Using CP2K with PBE, I calculated the minimum direct gap and formation energy of 13 crystals that contain lithium, and these are the values.

```json
[
  {"crystal": "NaLiSi2 (Imm2)", "minimum direct gap (eV)": 0.3, "formation energy (eV/atom)": 0.27},
  {"crystal": "Li2As3 (C2/m)", "minimum direct gap (eV)": 0.5, "formation energy (eV/atom)": -0.26},
  {"crystal": "LiBiTe2 (R3m)", "minimum direct gap (eV)": 1.1, "formation energy (eV/atom)": -0.40},
  {"crystal": "Li4SiGeTe6 (Cm)", "minimum direct gap (eV)": 1.0, "formation energy (eV/atom)": -0.52},
  {"crystal": "LiSbS2 (R-3m)", "minimum direct gap (eV)": 1.0, "formation energy (eV/atom)": -0.67},
  {"crystal": "Li2AlGaTe4 (I-4)", "minimum direct gap (eV)": 1.8, "formation energy (eV/atom)": -0.76},
  {"crystal": "SrLiP (P-62m)", "minimum direct gap (eV)": 1.6, "formation energy (eV/atom)": -0.98},
  {"crystal": "Li2MgSiS4 (Pmn2_1)", "minimum direct gap (eV)": 3.3, "formation energy (eV/atom)": -1.18},
  {"crystal": "Li2NbBiO6 (Amm2)", "minimum direct gap (eV)": 0.3, "formation energy (eV/atom)": -1.64},
  {"crystal": "Li3GaMo2As2O14 (P-1)", "minimum direct gap (eV)": 2.8, "formation energy (eV/atom)": -1.71},
  {"crystal": "Li3AlMo2As2O14 (P-1)", "minimum direct gap (eV)": 2.7, "formation energy (eV/atom)": -1.85},
  {"crystal": "Li2NbAsO6 (R3)", "minimum direct gap (eV)": 2.7, "formation energy (eV/atom)": -1.94},
  {"crystal": "NaLi2F3 (Immm)", "minimum direct gap (eV)": 7.2, "formation energy (eV/atom)": -2.82}
]
```

The formation energy ranges from -2.82 eV/atom for NaLi2F3 to 0.27 eV/atom for NaLiSi2. In general, where the formation energy is higher, the minimum direct gap tends to be smaller.

Compared with Li2NbBiO6, LiBiTe2 has a higher formation energy (-0.40 eV/atom against -1.64 eV/atom) and still a minimum direct gap that is larger (1.1 eV against 0.3 eV). For the 4 crystals that contain oxygen, the formation energy averages -1.78 eV/atom, while the others average -0.81 eV/atom.

These calculations do not show whether all of these crystals can be made, and some of them exist only on paper.